Transverse speed of sound, Young's modulus, Poisson's ratio and elastic constant C33 of crystals that contain tungsten: calculated values

For each of 15 crystals that contain tungsten, the transverse speed of sound, Young's modulus, Poisson's ratio and elastic constant C33 were calculated with PET-OMAD-S using UPET 0.3.1 and are given in the table below.

```
crystal            transverse speed of sound (km/s)  Young's modulus (GPa)  Poisson's ratio  C33 (GPa)
HfW2Mo3N6 (P-3m1)                             3.977                    497            0.253        670
TiWN2 (P-6m2)                                 4.333                    507            0.221        645
VW3N4 (P-6m2)                                 3.283                    398            0.311        625
HfVWC3 (P3m1)                                 3.843                    442            0.245        478
TaVWC2 (R3m)                                  3.109                    326            0.299        440
TaAl2W5 (P-4m2)                               2.758                    302            0.284        437
TaWMoAs3 (P3m1)                               2.901                    252            0.279        376
AgW4 (I4/m)                                   2.143                    219            0.357        375
CuW (P4/nmm)                                  2.212                    196            0.348        343
ReW2O9 (P-3m1)                                4.181                    317            0.277        326
TaNbW2 (P4/mmm)                               1.933                    166            0.377        307
W2TeO9 (P-3m1)                                4.380                    307            0.264        303
Nb2WMo2 (R-3m)                                2.568                    204            0.345        297
TiWN (P4/nmm)                                 2.922                    256            0.302        227
WMoO6 (P4/nmm)                                3.799                    203            0.260        145
```

Of all entries, TaNbW2 has the highest Poisson's ratio (0.377). The lowest belongs to TiWN2 (0.221). The transverse speed of sound and the Poisson's ratio tend to move in opposite directions. Where the transverse speed of sound is higher, the Poisson's ratio is mostly lower. The tendency does not hold for VW3N4 and TaAl2W5. Although VW3N4 has the higher transverse speed of sound, 3.283 km/s against 2.758 km/s, its Poisson's ratio of 0.311 is higher than the 0.284 of TaAl2W5.